**Formation energy and volume per atom of crystals of space group P-6m2**

Below are formation energy and volume per atom of 12 crystals of space group P-6m2. None of the values is measured. They were computed in UPET 0.3.1 with PET-OMat-S. Mean atomic mass comes from the chemical formula, not from the calculations.

```
crystal    mean atomic mass (u)  formation energy (eV/atom)  volume per atom (Å³)
Mn2SbAs                    76.6                      −0.111                18.102
V2CuAuS4                   61.3                      −0.613                16.650
Al6CoAg                    41.1                      −0.059                16.060
Zr6AlSiC4                  54.2                      −0.834                15.626
VCo2Ir2Ge                 104.3                      −0.082                13.432
NiCu11                     63.1                       0.010                11.699
Co2AgPd                    83.0                       0.267                13.957
Ti2NCl                     36.3                      −1.139                12.647
HfSiN2                     58.6                      −0.416                10.238
Al6CuPt                    52.6                      −0.250                16.160
HfTa2N3                    97.1                      −1.080                11.301
MgPb3                     161.5                       0.008                29.897
```

- At the top of the volume per atom range is MgPb3, with 29.897 Å³. At the bottom is HfSiN2, with 10.238 Å³.
- No clear trend links the formation energy to the volume per atom here.
- A mean volume per atom of 11.395 Å³ holds for the 3 crystals that contain nitrogen. The remaining ones average 16.843 Å³.